For each of 14 point defects in crystals that contain hafnium, the outward shift of the neighbours and maximum shift of a host atom given in the table were obtained from MACE-MPA-0+D3(BJ) calculations carried out with MACE.

<table>
<tr><th>crystal</th><th>crystal structure</th><th>defect</th><th>mean outward shift of neighbours (Å)</th><th>max. shift of a host atom (Å)</th></tr>
<tr><td>ZrHf2TiS8</td><td>P2/m</td><td>S vacancy (next to 2 Hf and 1 Zr), cell of 23 atoms</td><td>0.10</td><td>0.139</td></tr>
<tr><td>HfO2</td><td>P4_2/nmc</td><td>O vacancy, cell of 47 atoms</td><td>0.25</td><td>0.262</td></tr>
<tr><td>HfPtSi</td><td>half-Heusler</td><td>Pt vacancy, cell of 23 atoms</td><td>-0.15</td><td>0.301</td></tr>
<tr><td>HfGeSn2O8</td><td>Pm</td><td>Sn vacancy (site 2 of 2), cell of 23 atoms</td><td>0.23</td><td>0.902</td></tr>
<tr><td>ZrHf2Se6</td><td>C2/m</td><td>Se vacancy (next to 1 Hf and 2 Zr), cell of 26 atoms</td><td>0.25</td><td>0.289</td></tr>
<tr><td>ZrHf3Te2Se6</td><td>Pm</td><td>Se vacancy (site 2 of 6), cell of 23 atoms</td><td>0.13</td><td>0.196</td></tr>
<tr><td>ZrHf3Se3S5</td><td>Pm</td><td>S vacancy (site 4 of 5), cell of 23 atoms</td><td>0.14</td><td>0.143</td></tr>
<tr><td>Hf3SeS5</td><td>P3m1</td><td>Hf vacancy (site 2 of 3), cell of 35 atoms</td><td>0.19</td><td>0.620</td></tr>
<tr><td>Hf3TiO8</td><td>I-42m</td><td>Hf vacancy (8-fold site), cell of 23 atoms</td><td>0.20</td><td>0.349</td></tr>
<tr><td>Hf3GeO8</td><td>C2</td><td>O vacancy (site 2 of 4), cell of 23 atoms</td><td>-0.09</td><td>0.502</td></tr>
<tr><td>ZrHf3O8</td><td>Amm2</td><td>O vacancy (site 4 of 6), cell of 23 atoms</td><td>0.06</td><td>0.148</td></tr>
<tr><td>ZrHfTi2O8</td><td>Cm</td><td>O vacancy (site 2 of 8), cell of 35 atoms</td><td>0.11</td><td>0.307</td></tr>
<tr><td>Hf3TiSe4S4</td><td>P3m1</td><td>S-on-Se antisite (site 1 of 4), cell of 48 atoms</td><td>-0.02</td><td>0.021</td></tr>
<tr><td>Hf5SeS9</td><td>P3m1</td><td>S vacancy (site 8 of 9), cell of 44 atoms</td><td>0.25</td><td>0.289</td></tr>
</table>

The data do not indicate a systematic dependence of the maximum shift of a host atom on the outward shift of the neighbours. The 6 crystals that contain zirconium have a mean maximum shift of a host atom of 0.204 Å, compared with 0.406 Å for the remaining ones. The Sn vacancy in HfGeSn2O8 shows the largest maximum shift of a host atom in the set, 0.902 Å, while the smallest maximum shift of a host atom, 0.021 Å, is found for the S-on-Se antisite in Hf3TiSe4S4.